## Calculated work function and density of states near the Fermi level for films with (001) faces

This section reports calculated values of the work function and density of states near the Fermi level for 14 films with (001) faces. All calculations were carried out in VASP at the r2SCAN level. The underlying structures are those obtained from an earlier relaxation with LDA.

```json
[
  {"crystal": "MgAg2(001)", "crystal structure": "Immm", "film": "8.8 Å", "work function (eV)": 4.1, "DOS within 0.2 eV of the Fermi level (states/eV per atom)": 0.28},
  {"crystal": "Co3Ni2Si10(001)", "crystal structure": "C2/m", "film": "8.0 Å", "work function (eV)": 5.2, "DOS within 0.2 eV of the Fermi level (states/eV per atom)": 0.47},
  {"crystal": "BaIrPbO4(001)", "crystal structure": "–", "film": "13 Å, Pb at the surface", "work function (eV)": 4.0, "DOS within 0.2 eV of the Fermi level (states/eV per atom)": 0.53},
  {"crystal": "PdAs2(001)", "crystal structure": "Pa-3", "film": "8.9 Å", "work function (eV)": 5.0, "DOS within 0.2 eV of the Fermi level (states/eV per atom)": 0.38},
  {"crystal": "TiSi2(001)", "crystal structure": "Cmcm", "film": "3.5 Å", "work function (eV)": 4.4, "DOS within 0.2 eV of the Fermi level (states/eV per atom)": 0.62},
  {"crystal": "Ba2IrO4(001)", "crystal structure": "–", "film": "13 Å, Ba at the surface", "work function (eV)": 2.1, "DOS within 0.2 eV of the Fermi level (states/eV per atom)": 0.47},
  {"crystal": "Ag(001)", "crystal structure": "fcc", "film": "8.0 Å", "work function (eV)": 4.2, "DOS within 0.2 eV of the Fermi level (states/eV per atom)": 0.25},
  {"crystal": "VNi2(001)", "crystal structure": "Immm", "film": "3.7 Å", "work function (eV)": 5.0, "DOS within 0.2 eV of the Fermi level (states/eV per atom)": 1.91},
  {"crystal": "Ti2Ag(001)", "crystal structure": "–", "film": "12 Å, Ti at the surface", "work function (eV)": 4.0, "DOS within 0.2 eV of the Fermi level (states/eV per atom)": 1.45},
  {"crystal": "RhSn(001)", "crystal structure": "P2_13", "film": "7.6 Å", "work function (eV)": 4.5, "DOS within 0.2 eV of the Fermi level (states/eV per atom)": 0.56},
  {"crystal": "Co4Cu(001)", "crystal structure": "Immm", "film": "6.1 Å", "work function (eV)": 4.3, "DOS within 0.2 eV of the Fermi level (states/eV per atom)": 0.83},
  {"crystal": "SeS(001)", "crystal structure": "P4/mmm", "film": "8.2 Å", "work function (eV)": 5.3, "DOS within 0.2 eV of the Fermi level (states/eV per atom)": 0.53},
  {"crystal": "RhRu2(001)", "crystal structure": "C2/c", "film": "4.2 Å", "work function (eV)": 5.1, "DOS within 0.2 eV of the Fermi level (states/eV per atom)": 1.26},
  {"crystal": "TaNb2CN2(001)", "crystal structure": "Immm", "film": "14.0 Å", "work function (eV)": 3.3, "DOS within 0.2 eV of the Fermi level (states/eV per atom)": 0.43}
]
```

The work function and the density of states near the Fermi level do not appear to be related in any systematic way for these crystals. The crystals PdAs2(001) and RhRu2(001) have nearly the same work function (5.0 eV and 5.1 eV) but clearly different values of density of states near the Fermi level (0.38 states/eV per atom and 1.26 states/eV per atom).